### Results for crystals of space group Immm: density, mean nearest-neighbour distance and degree of spin polarisation near the Fermi level

This table lists the density, mean nearest-neighbour distance and degree of spin polarisation near the Fermi level of 10 crystals of space group Immm, as calculated with PBEsol in VASP 6.6.1.

```
crystal,density (g/cm³),mean nearest-neighbour distance (Å),degree of spin polarisation (%)
EuZnSi,6.616,2.645,90
NbCr4N5,6.852,2.035,46
Zr3V2N5,6.921,2.168,32
EuZnGe,7.516,2.698,91
EuZnSn,7.830,2.820,79
Fe2NiCu2,8.892,2.462,47
MnFeNi5Pt,10.903,2.478,32
Hf3V2N5,11.436,2.127,31
CoRu3,11.719,2.430,21
Ta2CrC3,12.053,2.148,19
```

The highest degree of spin polarisation near the Fermi level in the table belongs to EuZnGe (91 %), the lowest to Ta2CrC3 (19 %). Where the density is higher, the degree of spin polarisation near the Fermi level tends to be lower. Not every pair follows this. For Fe2NiCu2, the density is higher than for Zr3V2N5 (8.892 g/cm³ against 6.921 g/cm³), but the degree of spin polarisation near the Fermi level is higher (47 % against 32 %).